This table covers 9 crystals that contain germanium. For each, the band gap and transverse speed of sound were computed with r2SCAN. The unnamed code was used.

```
crystal               band gap (eV)  transverse speed of sound (km/s)
SiGeN2O (P2_1)                4.470                               4.7
Ge3N4 (P6_3/m)                2.666                               4.1
Si3GeSn2N8 (Pm)               2.483                               3.9
MgZnGe4O10 (Amm2)             2.627                               3.8
Ca2Ge (antifluorite)          0.822                               3.1
SiGe6Sn4C (Cm)                0.000                               2.8
Ca3GeS (Imma)                 0.913                               2.6
Ge3As4 (P-43m)                0.392                               2.6
GeSnPb4 (P3m1)                0.000                               1.4
```

Of all entries, the transverse speed of sound of SiGeN2O is highest (4.7 km/s). That of GeSnPb4 is lowest (1.4 km/s). In most cases, a higher transverse speed of sound goes with a larger band gap. Exceptions may occur. SiGe6Sn4C is an exception. Its transverse speed of sound is higher than that of Ca3GeS (2.8 km/s against 2.6 km/s). Yet its band gap, 0.000 eV, is smaller than that of Ca3GeS, 0.913 eV. Of these crystals, 3 contain nitrogen. Their mean transverse speed of sound is 4.2 km/s. For the others, it is 2.7 km/s.